**Point defects in crystals that contain selenium: maximum shift of a host atom, defect formation energy and outward shift of the neighbours**

Calculated with PET-OMAD-S in UPET 0.3.1: maximum shift of a host atom, defect formation energy and outward shift of the neighbours for 6 point defects in crystals that contain selenium.

```
crystal     crystal structure                                                       defect  max. shift of a host atom (Å)  defect formation energy (eV)  mean outward shift of neighbours (Å)
Zn2CdSeS2                Imm2            Cd-on-Zn antisite (next to 4 S), cell of 30 atoms                           0.17                          0.37                                 0.163
Mg2Zn2SeS3               P3m1   Se-on-S antisite (next to 3 Mg and 1 Zn), cell of 32 atoms                           0.09                          0.52                                 0.081
Sn2PbTe2Se               P3m1                                 Pb vacancy, cell of 23 atoms                           0.19                          1.10                                 0.113
Ga4SnSe7                   Pc            Sn-on-Se antisite (site 6 of 7), cell of 24 atoms                           0.72                          1.86                                -0.253
ScBiTe2Se                   –  Te vacancy (next to 1 Bi and 2 Sc), sheet, cell of 19 atoms                           0.37                          2.04                                -0.012
MgAlGaSe4                 I-4                          Se-on-Mg antisite, cell of 35 atoms                           0.30                          3.71                                 0.120
```

Defect formation energy tends to be higher where maximum shift of a host atom is larger. Compare the Sn-on-Se antisite in Ga4SnSe7 and the Se-on-Mg antisite in MgAlGaSe4. The Sn-on-Se antisite in Ga4SnSe7 has a larger maximum shift of a host atom (0.72 Å vs 0.30 Å), but its defect formation energy is lower: 1.86 eV vs 3.71 eV.

All defects are neutral, with energies referred to atoms exchanged with the pure elements.